Point defects in crystals that contain scandium and their maximum shift of a host atom, defect formation energy and outward shift of the neighbours

Calculations with r2SCAN+rVV10 in the unnamed code provided the maximum shift of a host atom, defect formation energy and outward shift of the neighbours for the 9 point defects in crystals that contain scandium in the following table.

<table>
<tr><th>crystal</th><th>crystal structure</th><th>defect</th><th>max. shift of a host atom (Å)</th><th>defect formation energy (eV)</th><th>mean outward shift of neighbours (Å)</th></tr>
<tr><td>ScZn3GaO6</td><td>R3m</td><td>O vacancy (site 3 of 6), cell of 32 atoms</td><td>0.276</td><td>4.70</td><td>-0.138</td></tr>
<tr><td>ThSc3As4</td><td>Pm-3m</td><td>Sc-on-Th antisite, cell of 32 atoms</td><td>0.098</td><td>-0.87</td><td>-0.098</td></tr>
<tr><td>ScGeSbTe4</td><td>R3m</td><td>Te vacancy (next to 3 Sb and 3 Sc), cell of 27 atoms</td><td>0.231</td><td>2.97</td><td>-0.049</td></tr>
<tr><td>Sc3Ga2InN6</td><td>P3m1</td><td>Sc-on-In antisite, cell of 48 atoms</td><td>0.051</td><td>-4.54</td><td>-0.033</td></tr>
<tr><td>Sc2AlGaO6</td><td>R3</td><td>O vacancy (site 2 of 2), cell of 39 atoms</td><td>0.208</td><td>6.70</td><td>-0.010</td></tr>
<tr><td>ScNiSb</td><td>half-Heusler</td><td>Sb-on-Sc antisite, cell of 48 atoms</td><td>0.068</td><td>3.65</td><td>-0.009</td></tr>
<tr><td>ScAlN2</td><td>P4/mmm</td><td>N vacancy (next to 4 Al and 2 Sc), cell of 63 atoms</td><td>0.141</td><td>4.09</td><td>0.076</td></tr>
<tr><td>Y3Sc4N7</td><td>C2/m</td><td>Y vacancy (site 2 of 2), cell of 41 atoms</td><td>0.172</td><td>9.23</td><td>0.157</td></tr>
<tr><td>ScInO3</td><td>R32</td><td>Sc vacancy, cell of 39 atoms</td><td>0.274</td><td>14.67</td><td>0.198</td></tr>
</table>

The maximum shift of a host atom ranges from 0.051 Å for the Sc-on-In antisite in Sc3Ga2InN6 to 0.276 Å for the O vacancy in ScZn3GaO6. Where the maximum shift of a host atom is larger, the defect formation energy is in most cases higher too. One case against the tendency: the O vacancy in ScZn3GaO6, with a larger maximum shift of a host atom than the Y vacancy in Y3Sc4N7 (0.276 Å against 0.172 Å), has a defect formation energy of 4.70 eV, which is lower than the 9.23 eV of the Y vacancy in Y3Sc4N7. An exception of the same kind is the Te vacancy in ScGeSbTe4 compared with the N vacancy in ScAlN2. Here the Te vacancy in ScGeSbTe4 has the larger maximum shift of a host atom (0.231 Å against 0.141 Å for the N vacancy in ScAlN2), and its defect formation energy is nevertheless lower (2.97 eV against 4.09 eV). Averaged over the 3 crystals that contain oxygen, the maximum shift of a host atom is 0.253 Å, compared with 0.127 Å for the rest. All defects here carry no charge. Their energies refer to atoms exchanged with the pure elements.